Below are 11 crystals of space group P4/mmm with their density of states at the Fermi level, formation energy and maximum atomic spin moment. All values are calculated, with PBEsol in the unnamed plane-wave code.

```
crystal    DOS at the Fermi level (states/eV per atom)  formation energy (eV/atom)  max. spin moment of an atom (μB)
CoCu4Ru                                           1.37                       0.850                             1.352
Ta4CoRu                                           1.02                       0.280                             0.342
Mn4Co4CO                                          1.05                      -0.041                             2.088
MnFePt6                                           0.78                      -0.249                             3.745
ZnFeO2                                            0.59                      -1.041                             3.395
VPb2BiO6                                          0.17                      -1.368                             0.699
VPb2AsO6                                          0.24                      -1.493                             0.837
VPb2SbO6                                          0.25                      -1.536                             1.186
Ca2TiMnO6                                         0.07                      -2.754                             2.252
Ca2TiCrO6                                         0.31                      -2.812                             1.469
La2TiFeO6                                         0.45                      -2.913                             1.364
```

Of the crystals listed, CoCu4Ru has the highest density of states at the Fermi level (1.37 states/eV per atom) and Ca2TiMnO6 the lowest density of states at the Fermi level (0.07 states/eV per atom). Crystals with a higher formation energy mostly have a higher density of states at the Fermi level as well. The tendency does not hold for VPb2BiO6 and La2TiFeO6. The formation energy of VPb2BiO6 is higher (-1.368 eV/atom against -2.913 eV/atom), but its density of states at the Fermi level (0.17 states/eV per atom) is lower than that of La2TiFeO6 (0.45 states/eV per atom).